**Change in volume per atom and distance to the site's neighbours across point defects in crystals that contain silicon**

Calculated change in volume per atom and distance to the site's neighbours for 19 point defects in crystals that contain silicon. Method: MACE-MPA-0. Code: MACE 0.3.16.

```
crystal     crystal structure                      defect  change in volume (%)  mean distance to neighbours (Å)
ZnSiN2                   R-3m  Al-doped, cell of 28 atoms                 −1.80                             2.13
Si9Ge                     R3m   P-doped, cell of 40 atoms                 −1.04                             2.36
Si5Ge6Sn                 P3m1   P-doped, cell of 48 atoms                 −0.68                             2.40
Si                   P6_3/mmc   S-doped, cell of 36 atoms                 −0.37                             2.43
SiSn                    P-3m1                     6.25% P                 −0.34                             2.64
TaSiC2                   P3m1  Nb-doped, cell of 48 atoms                  0.07                             2.14
Si3Ge                    P3m1  Ga-doped, cell of 36 atoms                  0.20                             2.41
Nb5Si3               P6_3/mcm                      10% Hf                  0.70                             2.69
SiGe2                    C2/m                    12.5% Al                  1.13                             2.47
HfSi3O8                  P2/m                     12.5% N                  1.30                             1.97
Ti3NbSi8                 Amm2                    12.5% As                  1.68                             2.64
Si3Ge4C                  P3m1  Sn-doped, cell of 32 atoms                  1.83                             2.54
TiCoSi                  P-62m                    16.7% Ru                  2.10                             2.67
CoNiSi4                  R-3m  In-doped, cell of 24 atoms                  2.64                             2.64
Si3Ge7C6                   Cm                     8.33% P                  3.41                             2.33
Ni3PtSi4                   Pm                    16.7% Au                  4.31                             2.67
MgSiN2                 Pna2_1                    6.25% Se                  5.36                             2.28
SiGe                       Cm                    16.7% Bi                  5.68                             2.69
Si3GeSn2N8                 Pm  Bi-doped, cell of 28 atoms                  7.02                             2.14
```

Change in volume per atom runs from −1.80 % for Al-doped ZnSiN2 up to 7.02 % for Bi-doped Si3GeSn2N8. Checked change in volume per atom against distance to the site's neighbours. No clear relation in this set.